**Crystals with the wurtzite structure, calculated mean nearest-neighbour distance, lattice parameter c and minimum direct gap**

For 10 crystals with the wurtzite structure, GPAW 26.7.0 calculations at the PBEsol level give the mean nearest-neighbour distance, lattice parameter c and minimum direct gap shown below.

| crystal | mean nearest-neighbour distance (Å) | c (Å) | minimum direct gap (eV) |
|---|---|---|---|
| BAs | 2.062 | 5.5625 | 2.2 |
| BP | 1.954 | 5.2784 | 2.7 |
| AgH | 1.919 | 5.0602 | 2.0 |
| LiBr | 2.529 | 6.6438 | 4.8 |
| GeSe | 2.620 | 5.6806 | 0.8 |
| ZnSe | 2.438 | 6.5303 | 1.3 |
| LiCl | 2.369 | 6.1941 | 5.8 |
| SnS | 2.739 | 5.8122 | 0.6 |
| BN | 1.559 | 4.2019 | 8.2 |
| LiI | 2.754 | 7.2924 | 4.3 |

The largest lattice parameter c belongs to LiI (7.2924 Å), the smallest to BN (4.2019 Å). By and large, the crystals with the larger mean nearest-neighbour distance are also those with the larger lattice parameter c.

GeSe and ZnSe break the pattern. The mean nearest-neighbour distance of GeSe is larger (2.620 Å against 2.438 Å), but its lattice parameter c is smaller (5.6806 Å against 6.5303 Å). SnS likewise runs against the trend. Its mean nearest-neighbour distance of 2.739 Å is larger than the 2.529 Å of LiBr, while its lattice parameter c of 5.8122 Å is smaller than the 6.6438 Å of LiBr. Averaged over the 3 crystals that contain lithium, the lattice parameter c is 6.7101 Å. Over the remaining crystals it is 5.4466 Å. Mean nearest-neighbour distance barely separates SnS from LiI (2.739 Å, 2.754 Å). Lattice parameter c does: 5.8122 Å against 7.2924 Å.